The band gap and effective hole mass of 15 crystals that contain selenium follow. They were calculated with GPAW, using LDA. Before these calculations, the structures were relaxed with PBE+D3(BJ). With LDA, band gaps usually come out too small.

\begin{tabular}{lrrr}
\hline
crystal & structure & band gap (eV) & hole mass (mₑ) \\
\hline
ReSeS & P-1 & 1.056 & 1.00 \\
As2SeSI2 & Pmn2\_1 & 1.025 & 0.62 \\
Sc2SeS2 & P-3m1 & 1.022 & 1.24 \\
AlGa2In3Se6 & Cm & 0.819 & 0.28 \\
W2TeSe3 & C2/m & 0.702 & 1.02 \\
WMoTeSe3 & P2/m & 0.662 & 1.12 \\
W3MoSe4S4 & Pm & 0.646 & 0.79 \\
In2SeS & P-1 & 0.574 & 0.30 \\
Sb4Te3Se3 & Pm & 0.502 & 0.35 \\
Mo4Se3S5 & P3m1 & 0.478 & 0.96 \\
Sn3Se4S2 & Cm & 0.426 & 0.56 \\
In2SeS & C2/m & 0.405 & 0.25 \\
Bi4Sb4Te6SeS5 & Pm & 0.345 & 0.21 \\
Ga3InSe4 & Pm & 0.342 & 0.12 \\
Hf3SeS5 & P3m1 & 0.316 & 0.28 \\
\hline
\end{tabular}

- The largest effective hole mass belongs to Sc2SeS2, at 1.24 mₑ. The smallest effective hole mass belongs to Ga3InSe4, at 0.12 mₑ.
- As a rule, the band gap is larger where the effective hole mass is larger. The rule is not strict.
- Not every pair fits. For Mo4Se3S5 the effective hole mass is 0.96 mₑ and the band gap is 0.478 eV. For AlGa2In3Se6 they are 0.28 mₑ and 0.819 eV. The band gap of Mo4Se3S5 is smaller, although its effective hole mass is larger.
- For the 4 crystals that contain indium, the effective hole mass averages 0.24 mₑ. The remaining crystals average 0.74 mₑ.